For 8 point defects in crystals that contain lithium, maximum atomic spin moment and substitution energy were computed using r2SCAN in the unnamed code, and the results are collected below.

| crystal | crystal structure | defect | max. spin moment of an atom (μB) | substitution energy (eV) |
|---|---|---|---|---|
| Li2O | antifluorite | H-doped, cell of 48 atoms | 0.03 | 8.049 |
| Li2TiF6 | P4_2/mnm | Bi-doped, cell of 36 atoms | 0.14 | 8.224 |
| LiCl | rock salt | Mg-doped, cell of 54 atoms | 0.32 | 3.466 |
| LiNbO3 | R3c | Y-doped, cell of 40 atoms | 0.74 | 3.782 |
| LiF | rock salt | O-doped, cell of 54 atoms | 0.77 | 5.015 |
| LiOsO3 | R-3c | Ni-doped, cell of 40 atoms | 1.45 | 2.488 |
| LiH | rock salt | Co-doped, cell of 54 atoms | 1.54 | 1.020 |
| LiLa2FeO6 | R-3 | Ir-doped, cell of 40 atoms | 2.43 | 2.163 |

Of all entries, Ir-doped LiLa2FeO6 has the largest maximum atomic spin moment (2.43 μB) and H-doped Li2O the smallest (0.03 μB). The maximum atomic spin moment mostly runs against the substitution energy here, with some exceptions. Not every pair fits. O-doped LiF has 5.015 eV for the substitution energy and Mg-doped LiCl has 3.466 eV, but the maximum atomic spin moment of O-doped LiF (0.77 μB) is larger than that of Mg-doped LiCl (0.32 μB). The defects are neutral. Their energies are for atoms exchanged with the pure elements.